Here you find 7 crystals that contain sulfur, each with its volume per atom, effective electron mass and effective hole mass. These numbers come from PBE calculations run in CP2K 2026.2.

```
crystal	structure	volume per atom (Å³)	electron mass (mₑ)	hole mass (mₑ)
ZnCdHgS3	P3m1	24.530	0.065	0.18
Cd3HgS4	P-4m2	26.494	0.075	0.20
Zn6Te4SeS	P3	27.113	0.095	0.22
Sc2GeS4	I-4m2	20.759	0.458	0.26
Zn7Se2S5	R3m	21.237	0.139	0.39
BaTiSO2	P4/mmm	16.652	0.377	0.60
KNbS3	R3m	24.452	0.432	0.69
```

The largest volume per atom in the table belongs to Zn6Te4SeS, with 27.113 Å³, and the smallest to BaTiSO2, with 16.652 Å³. Crystals with a larger effective electron mass mostly have a smaller volume per atom. Zn6Te4SeS and ZnCdHgS3 go against this tendency. With an effective electron mass of 0.095 mₑ, Zn6Te4SeS is above ZnCdHgS3 (0.065 mₑ), while the volume per atom of Zn6Te4SeS, 27.113 Å³, is larger than that of ZnCdHgS3, 24.530 Å³. Bear in mind that some of these crystals exist only on paper, and calculations like these don't show which ones can be made.